Here are 8 films with (11-20) faces. For each I give the band gap, electron affinity and ionisation energy as I calculated them at the WC level with PySCF. The atomic positions and cells were taken from a prior PBEsol relaxation.

```
crystal            crystal structure   film  band gap (eV)  electron affinity (eV)  ionisation energy (eV)
AlP(11-20)                  wurtzite  5.8 Å           1.25                   4.567                   5.822
Al2AsP(11-20)                    R3m  7.9 Å           1.18                   4.497                   5.681
Ge5Te2Se2S(11-20)                R3m  4.0 Å           0.79                   4.082                   4.873
GeSnTeSe(11-20)                  R3m  8.4 Å           0.59                   4.055                   4.646
CdPbTe2(11-20)                  R-3m  4.4 Å           0.99                   3.880                   4.870
Al2SbP(11-20)                    R3m  4.1 Å           1.83                   3.874                   5.702
AlInAsP(11-20)                  P3m1  4.1 Å           1.99                   3.661                   5.651
Pb2TeS(11-20)                   R-3m  8.7 Å           1.01                   3.622                   4.629
```

The spread in band gap is set by AlInAsP(11-20), at 1.99 eV, and GeSnTeSe(11-20), at 0.59 eV. There is a loose tendency for crystals with a larger band gap to have a higher ionisation energy too. AlInAsP(11-20) and AlP(11-20) don't fit the trend. Although AlInAsP(11-20) has the larger band gap (1.99 eV versus 1.25 eV), its ionisation energy is lower: 5.651 eV against 5.822 eV. For the 4 crystals that contain tellurium I get a mean band gap of 0.84 eV, against 1.56 eV for all the others.